For 9 single layers I give here the electron affinity and minimum direct gap. The values come from my own calculations with rev-vdW-DF2, run in VASP. The structures used here had been relaxed beforehand with PBE+D3(BJ), not with the method of the calculations themselves.

```
crystal   electron affinity (eV)  minimum direct gap (eV)
PbO                          2.3                     2.67
SnO                          2.6                     3.12
WMoSe4                       3.9                     1.53
MoSeS                        4.1                     1.68
Bi2Te3                       4.5                     1.29
InSe                         4.6                     1.64
Bi2Te2Se                     4.7                     1.22
ZrHf2Se6                     5.2                     0.54
ZrSnS4                       6.4                     0.85
```

On the whole, the minimum direct gap is smaller where the electron affinity is larger. SnO has a larger electron affinity than PbO (2.6 eV against 2.3 eV), yet its minimum direct gap is larger: 3.12 eV against 2.67 eV. The minimum direct gap ranges from 0.54 eV for ZrHf2Se6 to 3.12 eV for SnO.